Below are calculated band gap and electron affinity for 7 films that contain potassium. The method throughout is HSE06@PBE, and the code is GPAW. Before these calculations, all structures had been relaxed with PBE.

<table>
<tr><th>crystal</th><th>crystal structure</th><th>film</th><th>band gap (eV)</th><th>electron affinity (eV)</th></tr>
<tr><td>RbKCl2(110)</td><td>P4/mmm</td><td>13.1 Å</td><td>6.0</td><td>1.083</td></tr>
<tr><td>KSbS2(001)</td><td>C2/c</td><td>5.9 Å</td><td>2.2</td><td>3.167</td></tr>
<tr><td>KNaGeF6(110)</td><td>F-43m</td><td>11.7 Å</td><td>7.6</td><td>2.628</td></tr>
<tr><td>K2PtCl6(111)</td><td>Fm-3m</td><td>5.8 Å</td><td>3.5</td><td>4.308</td></tr>
<tr><td>KSClO3(001)</td><td>–</td><td>7 Å, S at the surface</td><td>3.6</td><td>3.284</td></tr>
<tr><td>KClO3(100)</td><td>Pnma</td><td>13.8 Å</td><td>6.9</td><td>0.724</td></tr>
<tr><td>KBrO3(11-20)</td><td>R3m</td><td>9.1 Å</td><td>5.8</td><td>1.844</td></tr>
</table>

Crystals with a larger band gap tend to have a smaller electron affinity, though this is a tendency and not a strict rule. An exception to watch for is KNaGeF6(110). Its band gap of 7.6 eV is above the 6.0 eV of RbKCl2(110), and still its electron affinity (2.628 eV) is larger than that of RbKCl2(110) (1.083 eV). The electron affinity ranges from 0.724 eV for KClO3(100) up to 4.308 eV for K2PtCl6(111).